**Films that contain antimony compared by electron affinity and band gap**

Calculated values of electron affinity and band gap for 15 films that contain antimony follow. All runs used HSE06 in VASP 6.6.1. Before these calculations, each structure was relaxed with LDA.

\begin{tabular}{lrrrr}
\hline
crystal & crystal structure & film & electron affinity (eV) & band gap (eV) \\
\hline
In3Sb2As(110) & – & 14 Å, As at the surface & 3.86 & 1.08 \\
AlSb(110) & zinc blende & 6.5 Å & 4.95 & 0.31 \\
Al2SbAs(11-20) & R3m & 10.4 Å & 4.33 & 1.07 \\
GaInSb2(100) & Pmn2\_1 & 4.4 Å & 3.51 & 1.90 \\
Bi3SbTe5Se(010) & Cm & 8.6 Å & 4.16 & 0.78 \\
In3SbAsP(100) & Imm2 & 4.3 Å & 3.34 & 1.77 \\
Ga3SbP2(11-20) & P3m1 & 6.0 Å & 4.71 & 0.79 \\
Ga4BiSbP2(11-20) & – & 8 Å, Bi at the surface & 3.51 & 1.41 \\
Sb4Te3S3(010) & C2/m & 8.1 Å & 3.89 & 1.32 \\
Ga4SbAsP2(11-20) & – & 8 Å, As at the surface & 3.81 & 1.59 \\
GaSb(110) & zinc blende & 10.7 Å & 3.83 & 1.03 \\
BiSb(11-20) & R3m & 8.8 Å & 4.18 & 0.32 \\
Al5InSb6(10-10) & P31m & 6.5 Å & 4.37 & 1.11 \\
AlGaSbAs(11-20) & P3m1 & 8.3 Å & 3.76 & 1.63 \\
InSb(110) & zinc blende & 4.6 Å & 3.38 & 1.78 \\
\hline
\end{tabular}

Band gap and electron affinity mostly move in opposite directions here. Compare Al5InSb6(10-10) and Bi3SbTe5Se(010): the band gap is 1.11 eV against 0.78 eV, the electron affinity 4.37 eV against 4.16 eV, so Al5InSb6(10-10) combines a larger band gap with an electron affinity that is larger.